**Computed transverse speed of sound and bulk modulus for a set of crystals that contain aluminium**

For 7 crystals that contain aluminium, the transverse speed of sound and bulk modulus were calculated with PBEsol, using Quantum ESPRESSO. The results are given in the table below.

```json
[
  {"crystal": "ZnAl2Se4 (I-4)", "transverse speed of sound (km/s)": 2.4, "bulk modulus (GPa)": 43},
  {"crystal": "AlGa2SbP2 (Cm)", "transverse speed of sound (km/s)": 3.1, "bulk modulus (GPa)": 72},
  {"crystal": "TaAl6W (Cmmm)", "transverse speed of sound (km/s)": 3.7, "bulk modulus (GPa)": 147},
  {"crystal": "ScAlN2 (P-4m2)", "transverse speed of sound (km/s)": 4.2, "bulk modulus (GPa)": 169},
  {"crystal": "AlGaIn2O6 (R3)", "transverse speed of sound (km/s)": 3.6, "bulk modulus (GPa)": 176},
  {"crystal": "Al2NiOs (P4/mmm)", "transverse speed of sound (km/s)": 3.5, "bulk modulus (GPa)": 212},
  {"crystal": "AlB3N4 (P-43m)", "transverse speed of sound (km/s)": 8.4, "bulk modulus (GPa)": 316}
]
```

In most cases, a higher bulk modulus goes together with a higher transverse speed of sound. Comparing Al2NiOs with TaAl6W shows an exception. The bulk modulus of Al2NiOs is higher (212 GPa against 147 GPa), while its transverse speed of sound is lower (3.5 km/s against 3.7 km/s). The bulk modulus ranges from 43 GPa for ZnAl2Se4 to 316 GPa for AlB3N4.